Calculated band gap, formation energy, mean nearest-neighbour distance and density of crystals of space group I-42d

For 13 crystals of space group I-42d, the table reports the band gap, formation energy, mean nearest-neighbour distance and density. All entries come from HSE06 calculations that we run in the unnamed code.

\begin{tabular}{lrrrr}
\hline
crystal & band gap (eV) & formation energy (eV/atom) & mean nearest-neighbour distance (Å) & density (g/cm³) \\
\hline
GeSnAs2 & 0.000 & 0.1681 & 2.556 & 5.612 \\
SiPbP2 & 0.318 & -0.0258 & 2.425 & 5.498 \\
GaAlSb2 & 1.401 & -0.2668 & 2.663 & 4.845 \\
ZnGeP2 & 1.931 & -0.2802 & 2.344 & 4.125 \\
GaAgTe2 & 1.187 & -0.4018 & 2.681 & 5.817 \\
InCuTe2 & 1.030 & -0.4288 & 2.662 & 5.885 \\
HgZnTe2 & 0.954 & -0.4458 & 2.709 & 6.770 \\
InCuSe2 & 0.835 & -0.5960 & 2.492 & 5.610 \\
Lu2GeTe & 0.944 & -0.7133 & 2.797 & 6.316 \\
NaGaTe2 & 2.320 & -0.7134 & 2.748 & 4.223 \\
ScCuTe2 & 1.905 & -0.8295 & 2.678 & 4.897 \\
YCuTe2 & 2.083 & -0.9217 & 2.732 & 5.025 \\
ScAgSe2 & 2.624 & -1.1700 & 2.600 & 4.613 \\
\hline
\end{tabular}

A larger band gap mostly goes with a lower density in this set. InCuTe2 and SiPbP2 illustrate a departure: the band gap is 1.030 eV for InCuTe2 and 0.318 eV for SiPbP2, but the density of InCuTe2 (5.885 g/cm³) is higher than that of SiPbP2 (5.498 g/cm³). The table spans band gap values between 0.000 eV, for GeSnAs2, and 2.624 eV, for ScAgSe2.